UPET was used with PET-OMAD-S to calculate the density and mean nearest-neighbour distance of 8 crystals of space group I-4m2. The table gives the results. The mean atomic mass comes from the formula alone. No calculation is needed for it.

\begin{tabular}{lrrr}
\hline
crystal & density (g/cm³) & mean nearest-neighbour distance (Å) & mean atomic mass (u) \\
\hline
HfNbO4 & 6.934 & 2.035 & 56 \\
Al2Ga3P5 & 3.427 & 2.360 & 42 \\
BeHg2SeS2 & 6.968 & 2.371 & 92 \\
ZnCd2S3 & 4.696 & 2.429 & 64 \\
Zn3Te2S & 5.380 & 2.497 & 81 \\
GeAs2Te2S2 & 5.363 & 2.667 & 77 \\
Mg2ZnTe3 & 4.367 & 2.716 & 83 \\
GePb2 & 7.746 & 2.795 & 162 \\
\hline
\end{tabular}

In most pairs of crystals, the one with the higher mean atomic mass also has the larger mean nearest-neighbour distance. BeHg2SeS2 and GeAs2Te2S2 break the tendency. With 92 u, the mean atomic mass of BeHg2SeS2 is higher than the 77 u of GeAs2Te2S2. Its mean nearest-neighbour distance, 2.371 Å, is smaller than the 2.667 Å of GeAs2Te2S2. In mean nearest-neighbour distance, GePb2 leads the table with 2.795 Å. HfNbO4 comes last with 2.035 Å.